Band gaps for a set of crystals of three elements

Calculations with G0W0@PBEsol, carried out in VASP 6.6.1, give the band gaps of the 12 crystals of three elements listed below. All calculations start from structures relaxed earlier with r2SCAN. No calculation is needed for the mean atomic mass, which is given by the formula.

```
crystal           mean atomic mass (u)  band gap (eV)
Na3ScF6 (Fm-3m)                   22.8          9.452
GaHO2 (Pmn2_1)                    25.7          5.498
Li2SnF6 (P321)                    27.4          9.633
LiNbO3 (Amm2)                     29.6          4.262
ZrPN3 (Amm2)                      32.8          1.708
HfSi2O6 (C2)                      36.7          7.566
RbBrO3 (R3m)                      42.7          6.538
TiWO5 (I4mm)                      44.5          2.023
LaNbO4 (P-4m2)                    49.3          2.570
CaMgSe2 (P4/mmm)                  55.6          2.224
MgPbS2 (P3m1)                     73.9          1.880
MgHgSe2 (P6_3mc)                  95.7          0.731
```

At one end of the range lies Li2SnF6, with a band gap of 9.633 eV. At the other lies MgHgSe2, with 0.731 eV. A tendency can be seen for the mean atomic mass to be lower in crystals whose band gap is larger. Against this trend, LaNbO4 has a larger band gap than ZrPN3 (2.570 eV and 1.708 eV), but a mean atomic mass that is higher, 49.3 u as opposed to 32.8 u. Likewise, HfSi2O6 has a larger band gap than GaHO2 (7.566 eV versus 5.498 eV), while its mean atomic mass is higher, with 36.7 u for HfSi2O6 against 25.7 u for GaHO2.